## Calculated values of volumes per atom for crystals of three elements

For 16 crystals of three elements, the volumes per atom were calculated with PBEsol using GPAW 26.7.0, and the results are given in the table. The mean atomic mass is not a result of the calculations but follows directly from the chemical formula.

```
crystal       structure  volume per atom (Å³)  mean atomic mass (u)
TiTa3Mo4           Cmm2                16.208                121.81
YPt2Si2          P4/nmm                16.939                107.05
LiCd2Pt         Heusler                16.658                106.71
Co7Au2Sn3          P3m1                14.197                 96.88
NbRhGe     half-Heusler                17.212                 89.48
WMoN2            P4/mmm                 9.933                 76.95
Co5CuAg2           P3m1                12.268                 71.74
MnCoGe         P6_3/mmc                11.794                 62.17
La2CuO4          I4/mmm                13.251                 57.91
MnFeNi             P3m1                10.269                 56.49
Al5CuIr              Cm                14.936                 55.81
Y4InN5             Immm                13.923                 54.05
CuGeP2            P-4m2                18.432                 49.53
Cs2SiF6           Fm-3m                19.161                 45.32
ZrBeSi         P6_3/mmc                14.265                 42.77
HfSi5N8             I-4                10.556                 30.78
```

Values of the volume per atom range from 9.933 Å³ for WMoN2 to 19.161 Å³ for Cs2SiF6. The volume per atom and the mean atomic mass do not appear to be related in any systematic way here. A mean volume per atom of 11.471 Å³ is obtained for the 3 crystals that contain nitrogen, and one of 15.045 Å³ for the rest.